## Crystals of space group P3m1 that contain palladium: density, mean nearest-neighbour distance and density of states near the Fermi level

Calculated values of density, mean nearest-neighbour distance and density of states near the Fermi level for 12 crystals of space group P3m1 that contain palladium are collected in the table. The calculations used LDA in SIESTA 5.4.2. The mean atomic mass is not a result of the calculations but follows directly from the formula.

| crystal | density (g/cm³) | mean atomic mass (u) | mean nearest-neighbour distance (Å) | DOS within 0.2 eV of the Fermi level (states/eV per atom) |
|---|---|---|---|---|
| Pd3TeSe5 | 7.78 | 93.5 | 2.548 | 0.42 |
| PdTeSe | 8.08 | 104.3 | 2.602 | 0.45 |
| CuPd2Sb | 10.33 | 99.5 | 2.598 | 0.44 |
| InCu2Pd2SnBi2 | 10.35 | 123.9 | 2.642 | 0.35 |
| Ag2PdSn | 10.47 | 110.2 | 2.742 | 0.31 |
| InCuPd2 | 10.83 | 97.8 | 2.635 | 0.46 |
| CoNiPd2 | 11.11 | 82.6 | 2.467 | 1.23 |
| InCoAgPd3 | 11.27 | 100.1 | 2.615 | 1.23 |
| InCuAgPd3 | 11.36 | 100.9 | 2.625 | 0.35 |
| In2AuPd2 | 11.52 | 127.9 | 2.648 | 0.38 |
| InAgAuPd3 | 13.09 | 123.2 | 2.708 | 0.35 |
| CuAuPd2 | 13.97 | 118.3 | 2.625 | 0.72 |

On the whole, the crystals with a higher density of states near the Fermi level are those with a smaller mean nearest-neighbour distance, with some exceptions. CuAuPd2 runs against this: its density of states near the Fermi level is higher than that of Pd3TeSe5 (0.72 states/eV per atom against 0.42 states/eV per atom), yet its mean nearest-neighbour distance, 2.625 Å, is larger than the 2.548 Å of Pd3TeSe5. Likewise, InCuPd2 has a higher density of states near the Fermi level than CuPd2Sb (0.46 states/eV per atom vs. 0.44 states/eV per atom), and still the mean nearest-neighbour distance of InCuPd2, 2.635 Å, is larger than that of CuPd2Sb, 2.598 Å.